### Density of states near the Fermi level and work function of films with (100) faces

We have now calculated the density of states near the Fermi level and work function for 10 films with (100) faces, using RPBE in GPAW, and the results are collected in the table. The crystal structures were relaxed beforehand with PBEsol.

```
crystal	crystal structure	film	DOS within 0.2 eV of the Fermi level (states/eV per atom)	work function (eV)
WP(100)	–	8 Å, P at the surface	0.54	4.8
AlW2MoSi5(100)	–	12 Å, Al at the surface	0.55	4.5
Ga3Sb2N(100)	I-4m2	5.8 Å	0.22	4.3
Ta3Ga2(100)	P4/mbm	13.7 Å	0.56	4.2
InAgBi(100)	Imm2	8.0 Å	0.37	3.9
Zr3Ga2(100)	P4/mbm	10.9 Å	1.27	3.6
TiVSi2(100)	Immm	3.4 Å	0.94	3.5
Ti4CN(100)	I-4m2	8.3 Å	0.55	3.3
NaAlSi(100)	P4/nmm	16.4 Å	0.09	3.3
Ti7C2N5(100)	C2/m	9.4 Å	0.33	2.9
```

The density of states near the Fermi level ranges from 0.09 states/eV per atom for NaAlSi(100) up to 1.27 states/eV per atom for Zr3Ga2(100). We see no clear relation between the density of states near the Fermi level and the work function in this table.